The values of band gap and effective electron mass below were calculated, not measured. They cover 7 crystals that contain lead and were obtained with PBE in GPAW. These calculations start from structures already relaxed with PBEsol. The formula of each crystal fixes its mean atomic mass. The calculations play no part in it.

| crystal | structure | band gap (eV) | electron mass (mₑ) | mean atomic mass (u) |
|---|---|---|---|---|
| Sn3PbF8 | Pm-3m | 3.222 | 0.67 | 59.6 |
| Pb4TeSe2S | P3m1 | 0.934 | 0.57 | 143.3 |
| HgPb3SeS3 | Pm | 0.299 | 0.39 | 124.7 |
| Li8PbO6 | R-3 | 2.632 | 0.68 | 23.9 |
| SiPbO4 | I-4 | 1.924 | 0.78 | 49.9 |
| GeSnPb2S6 | Amm2 | 1.244 | 0.21 | 79.8 |
| CsPbF3 | cubic perovskite | 2.659 | 0.42 | 79.4 |

Crystals with a higher mean atomic mass mostly have a smaller band gap. Sn3PbF8 and Li8PbO6 go against the tendency. The mean atomic mass is higher for Sn3PbF8, at 59.6 u against 23.9 u. Its band gap is still larger, at 3.222 eV against 2.632 eV.